The table lists the substitution energy, change in volume per atom and density of states near the Fermi level of 14 point defects in crystals that contain molybdenum, as calculated with PBEsol in VASP.

| crystal | crystal structure | defect | substitution energy (eV) | change in volume (%) | DOS within 0.4 eV of the Fermi level (states/eV per atom) |
|---|---|---|---|---|---|
| ZrTiMoSi6 | P2 | Y-doped, cell of 36 atoms | 1.65 | 1.241 | 0.321 |
| TaW2Mo2C5 | P3m1 | V-doped, cell of 40 atoms | 0.35 | -0.562 | 0.338 |
| TiMoC2 | R-3m | Nb-doped, cell of 28 atoms | -1.10 | 0.714 | 0.345 |
| TiAl6Mo | P4/mmm | Ge-doped, cell of 32 atoms | -0.01 | -0.114 | 0.403 |
| NbMoN2 | P-3m1 | W-doped, cell of 32 atoms | 0.45 | 0.159 | 0.441 |
| TiMoN | P3m1 | O-doped, cell of 27 atoms | -0.49 | 0.073 | 0.460 |
| W7Mo | C2/m | Ta-doped, cell of 24 atoms | -0.50 | 0.425 | 0.478 |
| Ta3WMo3 | R3m | Nb-doped, −2.25% biaxial strain in the (0001) plane, cell of 28 atoms | 0.13 | -0.015 | 0.494 |
| Mo | bcc | In-doped, cell of 32 atoms | 0.87 | 0.812 | 0.607 |
| AlPtMo6 | Pm-3 | Ag-doped, cell of 32 atoms | 2.16 | 0.263 | 0.652 |
| HfMo2 | cubic Laves | Zn-doped, cell of 24 atoms | 0.65 | -0.489 | 0.697 |
| TaCo6Mo | P4/mmm | Sc-doped, cell of 32 atoms | 0.34 | 0.234 | 1.001 |
| IrMo3 | Pm-3n | Ni-doped, cell of 32 atoms | 0.52 | -0.760 | 1.060 |
| TiMo | CsCl type | Zr-doped, cell of 32 atoms | 0.38 | 1.170 | 1.447 |

The change in volume per atom and the substitution energy do not appear to be related in any clear way here. The 5 crystals that contain titanium have a mean change in volume per atom of 0.617 %, the others one of 0.007 %. Among the crystals listed, Y-doped ZrTiMoSi6 has the largest change in volume per atom, at 1.241 %, and Ni-doped IrMo3 the smallest, at -0.760 %. For the defect energies, neutral defects and exchange of atoms with the pure elements are assumed.